The table lists the outward shift of the neighbours and maximum shift of a host atom of 19 point defects in crystals that contain magnesium, which we calculate with r2SCAN in the unnamed code.

```
crystal      crystal structure                                                defect  mean outward shift of neighbours (Å)  max. shift of a host atom (Å)
MgZn2Te3                    Cm            Te vacancy (site 1 of 6), cell of 35 atoms                                -0.012                            1.3
MgZnGe4O10                Amm2             O vacancy (site 6 of 6), cell of 47 atoms                                 0.064                            0.8
MgZn4SeS4                  R3m             S vacancy (site 1 of 4), cell of 29 atoms                                -0.305                            0.6
Mg4ZnCdO6                   Pm   O vacancy (next to 5 Mg and 1 Zn), cell of 23 atoms                                -0.017                            0.5
MgZnO2                     R3m   O vacancy (next to 3 Mg and 1 Zn), cell of 27 atoms                                -0.059                            0.3
NaMgBO3                   C2/c                   Mg-on-Na antisite, cell of 36 atoms                                -0.093                            0.3
MgCo2O4                 spinel                          Co vacancy, cell of 27 atoms                                 0.199                            0.3
Mg2Zn3TeSe4                R3m  Mg vacancy (next to 1 Se and 3 Te), cell of 39 atoms                                -0.231                            0.3
LaMgGa                   P-62m                          La vacancy, cell of 26 atoms                                -0.021                            0.2
MgCd5Se6                  P3m1            Cd vacancy (site 1 of 5), cell of 47 atoms                                -0.099                            0.1
MgCd5S6                   P3m1            Cd vacancy (site 3 of 5), cell of 47 atoms                                -0.014                            0.1
MgZn3F8                   Immm             F vacancy (site 2 of 3), cell of 35 atoms                                -0.074                            0.1
MgCdSeS                   P3m1                   Mg-on-Cd antisite, cell of 36 atoms                                -0.078                            0.1
CaMg2                 P6_3/mmc                   Mg-on-Ca antisite, cell of 36 atoms                                -0.034                            0.1
MgS                  rock salt                          Mg vacancy, cell of 53 atoms                                 0.070                            0.1
La2MgZn3Al4              P-4m2     Mg-on-Al antisite (site 2 of 3), cell of 30 atoms                                 0.062                            0.1
MgIn7                    Fm-3m   Mg-on-In antisite (next to 12 In), cell of 32 atoms                                -0.039                            0.0
Mg2ZnO3                   P2/m     Zn-on-Mg antisite (site 3 of 3), cell of 48 atoms                                 0.025                            0.0
Mg3Zn2O5                  R-3m     Zn-on-Mg antisite (site 1 of 2), cell of 40 atoms                                 0.023                            0.0
```

The largest value of the outward shift of the neighbours belongs to the Co vacancy in MgCo2O4 (0.199 Å) and the smallest to the S vacancy in MgZn4SeS4 (-0.305 Å). In this table the outward shift of the neighbours and the maximum shift of a host atom show no clear relation. The 4 crystals that contain selenium have a mean outward shift of the neighbours of -0.178 Å, and the others have one of 0.005 Å.